**Band gaps of crystals that contain tin: calculated values**

The table lists the band gaps of 13 crystals that contain tin, calculated with HSEsol in the unnamed code. All calculations used structures previously relaxed with PBE. Unlike the other columns, the mean atomic mass was derived from the formula rather than calculated.

| crystal | structure | band gap (eV) | mean atomic mass (u) |
|---|---|---|---|
| Mg2SiSnO6 | R3 | 5.0 | 29.1 |
| HfSi2SnO8 | Cmmm | 4.3 | 40.1 |
| Li2SnO3 | C2/c | 4.0 | 30.1 |
| Rb2SnCl6 | Fm-3m | 3.7 | 55.8 |
| GeSnPb2Cl8 | Pm | 3.7 | 74.1 |
| ZrSn3O8 | P2 | 3.7 | 47.9 |
| SnO2 | C222_1 | 3.7 | 50.2 |
| SnSeO5 | Pnma | 1.1 | 39.7 |
| Si3Sn | R3m | 0.6 | 50.7 |
| SnTe | rock salt | 0.2 | 123.2 |
| Ni3Sn2S2 | R-3m | 0.0 | 68.2 |
| Cu4Sn4AsP3 | P-43m | 0.0 | 74.7 |
| Mn3SnAs | R-3m | 0.0 | 71.7 |

The mean band gap was 3.6 eV among the 6 crystals that contain oxygen and 1.2 eV among the others. Across the table, the mean atomic mass mostly decreased where the band gap increased. The tendency did not hold for GeSnPb2Cl8 compared with Si3Sn: with a larger band gap (3.7 eV against 0.6 eV), GeSnPb2Cl8 had a higher mean atomic mass, 74.1 u against 50.7 u. The trend was likewise not followed by Rb2SnCl6 relative to SnSeO5. The band gap was 3.7 eV for Rb2SnCl6 and 1.1 eV for SnSeO5, while the mean atomic mass was 55.8 u for Rb2SnCl6 and 39.7 u for SnSeO5, so a larger band gap was paired with a mean atomic mass that was higher.

It should be kept in mind that such calculations did not determine whether each of these crystals can be made, as some are purely hypothetical.